**Calculated transverse speed of sound, elastic constant C44 and lattice parameter a for crystals of space group P3m1**

Below are transverse speed of sound, elastic constant C44 and lattice parameter a of 6 crystals of space group P3m1. All values were calculated in VASP 6.6.1 with r2SCAN+D4.

| crystal | transverse speed of sound (km/s) | C44 (GPa) | a (Å) |
|---|---|---|---|
| GaAlAs2 | 3.2 | 35.87 | 3.985 |
| GaAlSb2 | 2.6 | 26.50 | 4.323 |
| MgHgSe2 | 1.6 | 12.42 | 4.285 |
| Mg4Te3Se | 1.9 | 12.16 | 4.467 |
| MgHgTe2 | 1.5 | 10.85 | 4.597 |
| MgHgO2 | 1.3 | 5.31 | 3.354 |

GaAlAs2 has the highest transverse speed of sound (3.2 km/s), MgHgO2 the lowest transverse speed of sound (1.3 km/s). Where the elastic constant C44 is higher, the transverse speed of sound is mostly higher as well. Compared with Mg4Te3Se, MgHgSe2 has the higher elastic constant C44 (12.42 GPa against 12.16 GPa), yet its transverse speed of sound of 1.6 km/s is lower than the 1.9 km/s of Mg4Te3Se. Averaged over the 3 crystals that contain mercury, the transverse speed of sound is 1.5 km/s. Over the others it is 2.6 km/s.